We calculated the volume per atom, formation energy and density of 12 crystals of four elements with BEEF-vdW, running the calculations in VASP. The table gathers the results. The mean atomic mass was not calculated in the usual sense. You can get it from the formula alone.

| crystal | structure | mean atomic mass (u) | volume per atom (Å³) | formation energy (eV/atom) | density (g/cm³) |
|---|---|---|---|---|---|
| AlAgPbTe4 | I-4 | 122 | 36.5 | −0.20 | 5.535 |
| AgHgSI | Pmma | 117 | 32.0 | −0.27 | 6.055 |
| ZrCdCu2Te4 | Aem2 | 105 | 32.0 | −0.29 | 5.451 |
| InCuSeS | Pm | 72 | 24.1 | −0.48 | 4.976 |
| Ni4WMo3Se16 | C2 | 82 | 20.0 | −0.19 | 6.826 |
| Ti2CoRuSb2 | R3m | 83 | 18.4 | −0.48 | 7.516 |
| K2TaNbO6 | Cm | 45 | 13.5 | −2.65 | 5.522 |
| Al4Co2AgRu | I4/mmm | 54 | 13.3 | −0.45 | 6.799 |
| BaNaTi2O6 | P4/mmm | 35 | 12.6 | −2.73 | 4.647 |
| TaAl2N3O | Immm | 42 | 12.4 | −0.44 | 5.622 |
| ZrTaVN3 | P-6 | 61 | 11.3 | −1.04 | 8.980 |
| Sr2SiGeO6 | P4/mmm | 37 | 10.8 | −2.49 | 5.708 |

There is a tendency here, though not a strict law. A higher mean atomic mass generally goes with a larger volume per atom. Ti2CoRuSb2 and InCuSeS run against this tendency. Ti2CoRuSb2 has the higher mean atomic mass of the two (83 u and 72 u), while its volume per atom is smaller (18.4 Å³ and 24.1 Å³). The 4 crystals that contain oxygen have a mean volume per atom of 12.3 Å³. For the others the mean is 23.4 Å³.

We cannot tell from these calculations whether all of the crystals can be made. Some of them exist only on paper.